### Crystals that contain barium: band gap and effective electron mass

Using PBE in CP2K 2026.2, we calculated the band gap and effective electron mass of 10 crystals that contain barium, and the results are listed below. Structure relaxation was done separately, with r2SCAN, ahead of the calculations reported here. Unlike the other columns, the mean atomic mass comes straight from the formula rather than from the calculations.

| crystal | structure | band gap (eV) | mean atomic mass (u) | electron mass (mₑ) |
|---|---|---|---|---|
| Ba3SrHf2O8 | Amm2 | 3.7 | 70.3 | 0.533 |
| BaSrHf2O6 | P4/mmm | 3.7 | 67.8 | 0.461 |
| Ba2SrTi3O9 | Pmm2 | 1.8 | 43.3 | 0.585 |
| BaSrHfSnO6 | P4/n | 4.1 | 61.8 | 0.378 |
| BaSrHfGeO6 | F-43m | 4.2 | 57.2 | 0.452 |
| BaSrZr2O6 | Cmcm | 3.5 | 50.3 | 0.578 |
| BaMgSe2O7 | Ama2 | 0.6 | 39.2 | 0.805 |
| Ba3ZrTi2O9 | Pmm2 | 2.1 | 49.5 | 0.701 |
| BaSiF6 | P2/m | 1.9 | 34.9 | 0.525 |
| Ba2HfTiO6 | Fm-3m | 2.4 | 59.7 | 0.631 |

On the whole, effective electron mass and band gap pull in opposite directions here: where the effective electron mass is larger, the band gap is usually smaller. Counterexample: BaSrZr2O6, effective electron mass 0.578 mₑ, band gap 3.5 eV, against BaSiF6, effective electron mass 0.525 mₑ, band gap 1.9 eV. The effective electron mass is larger for BaSrZr2O6, the band gap larger. The same happens with Ba3ZrTi2O9 and Ba2SrTi3O9: Ba3ZrTi2O9 has a larger effective electron mass than Ba2SrTi3O9 (0.701 mₑ vs. 0.585 mₑ) but a larger band gap (2.1 eV vs. 1.8 eV). Despite nearly matching effective electron mass (0.585 mₑ for Ba2SrTi3O9, 0.578 mₑ for BaSrZr2O6), the two differ clearly in band gap, with 1.8 eV and 3.5 eV.